For 12 elemental crystals, the Fermi velocity and density of states near the Fermi level were calculated with WC, using FLEUR. The values are collected below. Before these calculations, the structures had been relaxed with LDA.

| crystal | structure | mean Fermi velocity (×10⁵ m/s) | DOS within 0.2 eV of the Fermi level (states/eV per atom) |
|---|---|---|---|
| Au | fcc | 13.5 | 0.3 |
| Ni | I4/mmm | 3.4 | 1.3 |
| Cu | fcc | 11.0 | 0.3 |
| Te | Pm-3m | 16.2 | 0.5 |
| Ag | hcp | 12.9 | 0.3 |
| Sn | I4_1/amd | 13.1 | 0.5 |
| Ag | bcc | 13.9 | 0.3 |
| Co | bcc | 3.3 | 1.4 |
| Fe | bcc | 4.4 | 0.9 |
| Ni | hcp | 2.2 | 1.9 |
| Ni | bcc | 2.9 | 1.8 |
| Co | fcc | 3.8 | 1.1 |

On the whole, the density of states near the Fermi level falls as the Fermi velocity rises: where the Fermi velocity is higher, the density of states near the Fermi level tends to be lower. Compare Te and Cu: the Fermi velocity is 16.2 ×10⁵ m/s for Te and 11.0 ×10⁵ m/s for Cu, while the density of states near the Fermi level is 0.5 states/eV per atom and 0.3 states/eV per atom. So here the higher Fermi velocity goes with the higher density of states near the Fermi level. Split by whether they contain nickel, the crystals give mean densities of states near the Fermi level of 1.7 states/eV per atom (the 3 that do) and 0.6 states/eV per atom (the rest).